Calculated values of net spin moments per atom across crystals of space group F-43m

Below we give the net spin moments per atom for 6 crystals of space group F-43m, as calculated with PBEsol in Quantum ESPRESSO 7.5. A preceding relaxation with PBE provides the crystal structures used here. We obtain the mean atomic mass from the chemical formula, not from the calculations.

```
crystal	net moment per atom (μB)	mean atomic mass (u)
Mn2FeCo	1.696	56.2
TaNbCo4	0.180	84.9
V4GaS8	0.383	40.8
TaCo4W	0.218	100.1
CaZnCr4S8	0.857	40.7
VFeCoGe	0.484	59.6
```

The net spin moment per atom ranges from 0.180 μB for TaNbCo4 to 1.696 μB for Mn2FeCo. A higher mean atomic mass mostly goes with a smaller net spin moment per atom in this set. One exception is Mn2FeCo: its mean atomic mass is higher than that of V4GaS8 (56.2 u against 40.8 u), yet its net spin moment per atom is larger (1.696 μB against 0.383 μB).